Below are 13 crystals of three elements with their minimum optical phonon frequency, formation energy, maximum zone-centre phonon frequency without LO shift and density. All values were calculated in MACE at the MACE-MPA-0 level.

```
crystal	structure	min. optical phonon at Γ (cm⁻¹)	formation energy (eV/atom)	max. phonon at Γ, no LO shift (cm⁻¹)	density (g/cm³)
Hf4TiO10	C2/m	-145.70	-3.50	654.0	9.6
TiTa3O8	P2/m	60.40	-2.89	632.7	8.5
BaRuO3	cubic perovskite	124.39	-1.86	437.8	7.1
LaNbS4	I-4m2	-202.67	-1.15	319.0	3.5
MgZnTe2	P-4m2	51.00	-0.68	250.2	4.4
LiBS2	R3m	108.13	-0.50	772.9	2.3
HfMoC2	P4/mmm	76.11	-0.41	586.8	10.9
Si2Bi2O	I4/mmm	18.32	-0.28	974.1	5.1
Ir4SiGe	R-3m	86.36	-0.28	347.9	15.4
Hg2TeSe	P3m1	25.01	-0.19	137.4	7.4
TaCo4W	F-43m	60.02	-0.09	343.9	13.5
AuRhBi4	I422	19.00	-0.03	99.2	12.3
Si2GeSn	P3m1	76.39	0.11	392.9	4.2
```

In this table the maximum zone-centre phonon frequency without LO shift and the density show no clear relation. Ir4SiGe has the highest density, at 15.4 g/cm³. LiBS2 has the lowest, at 2.3 g/cm³.

Negative values in the phonon table stand for imaginary frequencies. These show that the structure is not stable in this form.